This table collects calculated mean nearest-neighbour distance, density and formation energy for 14 crystals of space group I-4m2. The calculations used PBEsol and were carried out in VASP 6.6.1. Unlike the other columns, the mean atomic mass follows from the formula alone.

```
crystal,mean nearest-neighbour distance (Å),density (g/cm³),formation energy (eV/atom),mean atomic mass (u)
CsRbSnI4Br2,3.03,4.639,-1.19,111.6
Hg5Te3Se2,2.74,7.927,-0.15,154.4
Mg2ZnTe3,2.72,4.363,-0.67,82.8
AlCu2Pt,2.62,11.260,-0.49,87.3
Zr2Ge2PbC,2.48,6.922,0.05,91.2
Mg7Se2S5,2.47,2.464,-1.35,34.9
Mg3Be2Se4S,2.38,3.405,-1.02,43.9
CaMnFeP2,2.36,4.993,-0.90,42.6
Mg4PNCl2,2.33,2.607,-1.04,26.6
Sr4MgZr3O10,2.30,4.423,-2.96,44.9
Al2BAs2P,2.26,3.602,-0.18,40.9
YAl2InN4,2.03,5.853,-0.92,39.2
CrMoB2,2.02,7.640,-0.54,42.4
ZrTi2GeO8,1.83,4.629,-2.62,32.3
```

Ranked by mean nearest-neighbour distance, the crystals largely follow the same ranking in mean atomic mass, but the match is not exact. The tendency does not hold for Mg7Se2S5 and Sr4MgZr3O10. Although Mg7Se2S5 has a larger mean nearest-neighbour distance (2.47 Å against 2.30 Å), its mean atomic mass is lower (34.9 u against 44.9 u). At 3.03 Å, the mean nearest-neighbour distance of CsRbSnI4Br2 is the largest in the set. The mean nearest-neighbour distance of ZrTi2GeO8, 1.83 Å, is the smallest. Zr2Ge2PbC and Mg7Se2S5 have nearly the same mean nearest-neighbour distance (2.48 Å and 2.47 Å) but clearly different mean atomic mass (91.2 u and 34.9 u).